The table below gives the longitudinal speed of sound, Young's modulus, formation energy and Debye temperature of 17 crystals that contain gallium, all calculated with SevenNet-l3i5 in SevenNet 0.13.0.

| crystal | structure | longitudinal speed of sound (km/s) | Young's modulus (GPa) | formation energy (eV/atom) | elastic Debye temperature (K) |
|---|---|---|---|---|---|
| Ga2In3Sb3As2 | R3m | 3.4 | 40.65 | -0.13 | 180 |
| AlGa2In2Sb5 | P1 | 3.3 | 41.21 | -0.14 | 183 |
| AlGa4InSb6 | P3m1 | 3.3 | 42.05 | -0.12 | 188 |
| GaIn2Te2Se | P3m1 | 3.3 | 48.80 | -0.32 | 189 |
| GaW3C | Pm-3m | 4.5 | 136.13 | 0.25 | 253 |
| GaAlAs2 | P-4m2 | 4.9 | 76.53 | -0.43 | 303 |
| Nb3Ga2W3 | R32 | 4.9 | 178.43 | -0.14 | 306 |
| Y6AlGaC2 | Fm-3m | 5.5 | 111.12 | -0.49 | 355 |
| GaIn3O6 | R-3 | 5.5 | 149.28 | -1.60 | 420 |
| GdGa3O6 | R3 | 5.8 | 155.77 | -2.18 | 436 |
| MgGa3InCdO8 | R3m | 6.2 | 148.46 | -1.80 | 451 |
| LuGaO3 | P6_3cm | 5.8 | 204.84 | -2.80 | 453 |
| GaInP2N4O2 | P1 | 6.3 | 132.07 | -0.68 | 488 |
| NbGaO4 | P2/c | 6.9 | 167.71 | -2.24 | 498 |
| ScTiGa2O6 | R3 | 7.0 | 161.70 | -2.45 | 522 |
| ScAlGaInO6 | Cm | 6.8 | 164.16 | -2.48 | 523 |
| Al3Ga3PN5 | P1 | 7.4 | 184.57 | -0.73 | 580 |

Of the crystals in the table, Al3Ga3PN5 has the highest Debye temperature, 580 K, and Ga2In3Sb3As2 the lowest Debye temperature, 180 K. There is a tendency for the Debye temperature to be higher in crystals whose longitudinal speed of sound is higher. Compare Ga2In3Sb3As2 with AlGa4InSb6: longitudinal speed of sound 3.4 km/s against 3.3 km/s, Debye temperature 180 K against 188 K. The longitudinal speed of sound of Ga2In3Sb3As2 is higher, and still its Debye temperature is lower. The mean Debye temperature is 184 K for the 3 crystals that contain antimony and 413 K for the remainder.